### Work function and density of states near the Fermi level for a set of single layers

Calculated values of work function and density of states near the Fermi level are reported here for 7 single layers. All calculations used RPBE as implemented in GPAW 26.7.0. The crystal structures were relaxed with PBEsol beforehand.

| crystal | work function (eV) | DOS within 0.2 eV of the Fermi level (states/eV per atom) |
|---|---|---|
| ZrMoS4 | 6.025 | 0.569 |
| NbSnS4 | 5.578 | 0.454 |
| ZrRe2O8 | 5.101 | 0.386 |
| GaSbSe3 | 5.037 | 0.304 |
| InSbSe3 | 5.266 | 0.239 |
| TiMo2S6 | 5.656 | 0.227 |
| TiSeS | 5.380 | 0.191 |

Of all entries, ZrMoS4 shows the highest density of states near the Fermi level (0.569 states/eV per atom) and TiSeS the lowest (0.191 states/eV per atom). Within this set, work function does not follow density of states near the Fermi level in any clear way. Of the crystals listed, 3 contain selenium. Their mean density of states near the Fermi level is 0.245 states/eV per atom, against 0.409 states/eV per atom for the others.